Density of states near the Fermi level, maximum shift of a host atom, outward shift of the neighbours and defect formation energy computed for point defects in crystals that contain carbon

The following table gives calculated density of states near the Fermi level, maximum shift of a host atom, outward shift of the neighbours and defect formation energy for 7 point defects in crystals that contain carbon. The calculations used PBE and were carried out with the unnamed plane-wave code.

| crystal | crystal structure | defect | DOS within 0.4 eV of the Fermi level (states/eV per atom) | max. shift of a host atom (Å) | mean outward shift of neighbours (Å) | defect formation energy (eV) |
|---|---|---|---|---|---|---|
| SnGeSiC | R3m | Sn vacancy, cell of 27 atoms | 0.3 | 0.425 | 0.423 | 3.36 |
| Zr4WC5 | R-3m | C vacancy (site 1 of 3), cell of 29 atoms | 0.3 | 0.108 | 0.098 | 0.82 |
| Zr2CN | P4/mmm | Zr vacancy (next to 6 N), cell of 47 atoms | 0.2 | 0.115 | 0.096 | 3.17 |
| HfWCN | P3m1 | C vacancy, cell of 35 atoms | 0.4 | 0.036 | 0.028 | 2.29 |
| Ti2Ta2NbC5 | Cm | Nb-on-Ti antisite (site 1 of 2), cell of 30 atoms | 0.3 | 0.030 | 0.024 | 0.75 |
| Hf4CN3 | Cmmm | C-on-N antisite (site 2 of 2), cell of 32 atoms | 0.3 | 0.028 | −0.021 | 1.10 |
| Si2C | P3m1 | C vacancy (site 2 of 2), cell of 23 atoms | 0.3 | 0.208 | −0.099 | 3.30 |

As a tendency, the maximum shift of a host atom is larger for crystals whose defect formation energy is higher. The tendency does not hold for the C vacancy in HfWCN and the C vacancy in Zr4WC5. Although the defect formation energy of the C vacancy in HfWCN is higher (2.29 eV compared with 0.82 eV), its maximum shift of a host atom, 0.036 Å, is smaller than that of the C vacancy in Zr4WC5, 0.108 Å. The Sn vacancy in SnGeSiC and the C vacancy in Si2C have nearly the same defect formation energy (3.36 eV and 3.30 eV) but clearly different values of the maximum shift of a host atom (0.425 Å and 0.208 Å). The defect formation energy ranges from 0.75 eV for the Nb-on-Ti antisite in Ti2Ta2NbC5 to 3.36 eV for the Sn vacancy in SnGeSiC.